This file covers 8 crystals that contain tantalum. Their Fermi velocity and density of states near the Fermi level are results of calculations with PBE in FLEUR, not measured values. Prior to these calculations, all structures had been relaxed using PBEsol. Mean atomic masses are derived from the formulas and do not depend on the calculations.

```json
[
  {"crystal": "TaAl2Ni", "structure": "I4/mmm", "mean Fermi velocity (×10⁵ m/s)": 2.7, "mean atomic mass (u)": 73.4, "DOS within 0.2 eV of the Fermi level (states/eV per atom)": 0.82},
  {"crystal": "TaAs", "structure": "NiAs type", "mean Fermi velocity (×10⁵ m/s)": 3.8, "mean atomic mass (u)": 127.9, "DOS within 0.2 eV of the Fermi level (states/eV per atom)": 0.30},
  {"crystal": "TaCo2Mo", "structure": "Cmmm", "mean Fermi velocity (×10⁵ m/s)": 4.0, "mean atomic mass (u)": 98.7, "DOS within 0.2 eV of the Fermi level (states/eV per atom)": 0.92},
  {"crystal": "TaVB2", "structure": "P-6m2", "mean Fermi velocity (×10⁵ m/s)": 4.1, "mean atomic mass (u)": 63.4, "DOS within 0.2 eV of the Fermi level (states/eV per atom)": 0.17},
  {"crystal": "TaRu3", "structure": "Cu3Au type", "mean Fermi velocity (×10⁵ m/s)": 4.9, "mean atomic mass (u)": 121.0, "DOS within 0.2 eV of the Fermi level (states/eV per atom)": 1.09},
  {"crystal": "TaRh3", "structure": "Cu3Au type", "mean Fermi velocity (×10⁵ m/s)": 5.4, "mean atomic mass (u)": 122.4, "DOS within 0.2 eV of the Fermi level (states/eV per atom)": 0.52},
  {"crystal": "MgTaZnRe", "structure": "F-43m", "mean Fermi velocity (×10⁵ m/s)": 5.6, "mean atomic mass (u)": 114.2, "DOS within 0.2 eV of the Fermi level (states/eV per atom)": 0.49},
  {"crystal": "TaW2", "structure": "Fmmm", "mean Fermi velocity (×10⁵ m/s)": 8.0, "mean atomic mass (u)": 182.9, "DOS within 0.2 eV of the Fermi level (states/eV per atom)": 0.44}
]
```

No systematic connection between the density of states near the Fermi level and the Fermi velocity is apparent in these data.